Using VASP and r2SCAN, we determined the density of states near the Fermi level and maximum atomic spin moment of 13 point defects in crystals that contain carbon. The table summarizes these results. The geometries were taken from an earlier relaxation with PBEsol.

| crystal | crystal structure | defect | DOS within 0.4 eV of the Fermi level (states/eV per atom) | max. spin moment of an atom (μB) |
|---|---|---|---|---|
| TiWCN | P3m1 | 11.1% Zr | 0.30 | 0.7 |
| Mn3AlC | Pm-3m | 12.5% B | 0.70 | 2.4 |
| TaCrC2 | R-3m | 14.3% Mn | 0.33 | 2.7 |
| VSiC2 | R3m | Fe-doped, cell of 28 atoms | 0.37 | 2.8 |
| FeAg3C6N6 | P-31m | B-doped, cell of 32 atoms | 0.16 | 0.8 |
| ZrTi2CN2 | I4/mmm | Fe-doped, cell of 30 atoms | 0.34 | 3.3 |
| WSiC2 | P3m1 | 25% Fe | 0.29 | 2.5 |
| Hf3GaC | Cmcm | 5.56% Mn | 0.50 | 3.5 |
| CrCS | Pmn2_1 | Cr vacancy, cell of 23 atoms | 0.43 | 2.0 |
| Ca3VAs2C | P-6m2 | Ta-doped, cell of 28 atoms | 0.53 | 2.1 |
| Hf3TiC4 | Cmmm | Mn-doped, cell of 32 atoms | 0.13 | 2.9 |
| Mo2C | P-31m | Mn-doped, cell of 27 atoms | 0.58 | 3.1 |
| V2CO2 | – | Sc-doped, sheet, cell of 20 atoms | 0.44 | 0.9 |

The extremes of the maximum atomic spin moment were 3.5 μB for Hf3GaC with 5.56% Mn and 0.7 μB for TiWCN with 11.1% Zr. No clear relation between the maximum atomic spin moment and the density of states near the Fermi level was found in this table. The mean maximum atomic spin moment was 1.6 μB among the 3 crystals that contain nitrogen and 2.5 μB among the others.